Tabulated ionisation energy and electron affinity for films that contain germanium

For 10 films that contain germanium, the ionisation energy and electron affinity were calculated with r2SCAN in VASP, and the results are collected in the following table. All calculations were performed on structures that had been relaxed with PBE beforehand.

```
crystal          crystal structure              film  ionisation energy (eV)  electron affinity (eV)
TiGeO4(010)                   Cmmm            16.3 Å                   8.010                     6.6
GeO2(0001)                  P3_121             7.7 Å                   8.656                     5.5
CoIrSiGe(100)                 P2_1             4.6 Å                   4.856                     4.8
Si5Ge3C2(100)                I-4m2             3.6 Å                   4.526                     4.4
HfGeTe4(110)                Cmc2_1            11.5 Å                   4.930                     4.3
GeSn(11-20)                   R-3m   8.8 Å, H-capped                   4.657                     4.2
GeSnSb2Te5(010)                 Cm            12.4 Å                   4.663                     4.1
ScAuGe(11-20)               P6_3mc             8.7 Å                   4.171                     4.0
SiGe3(10-10)                P6_3mc  10.4 Å, H-capped                   4.596                     3.6
NaAlGe(100)                 P4/nmm             8.4 Å                   3.255                     3.1
```

The electron affinity tends to be larger where the ionisation energy is higher. The tendency does not hold for GeSnSb2Te5(010) and Si5Ge3C2(100). Here GeSnSb2Te5(010) has the higher ionisation energy (4.663 eV, against 4.526 eV for Si5Ge3C2(100)), but its electron affinity, 4.1 eV, is smaller than the 4.4 eV found for Si5Ge3C2(100). The largest electron affinity in the table is found for TiGeO4(010) (6.6 eV), and the smallest electron affinity for NaAlGe(100) (3.1 eV).